The table lists the shear modulus, elastic constant C33 and elastic constant C12 of 6 crystals that contain cobalt, calculated with MACE-MPA-0 in MACE. It cannot be inferred from these calculations that all of the crystals are obtainable in practice, and some have so far been proposed only theoretically.

```
crystal             shear modulus (GPa)  C33 (GPa)  C12 (GPa)
CoPdPt (I4mm)                        88      284.7      107.0
GaCo6PdN2 (P4/mmm)                   74      347.5      158.1
Cr3Co3Ge2 (P-6m2)                    60      337.9      148.1
Ti4FeCoIr2 (R-3m)                    59      290.9      145.1
Sc2GaCo (P4/mmm)                     47      118.8       60.3
BaFeCoAs2 (I-4m2)                    34      101.4       48.8
```

Ranking the crystals by elastic constant C33 gives the same sequence as ranking them by elastic constant C12. Of the crystals listed, GaCo6PdN2 has the highest elastic constant C12 (158.1 GPa) and BaFeCoAs2 the lowest (48.8 GPa).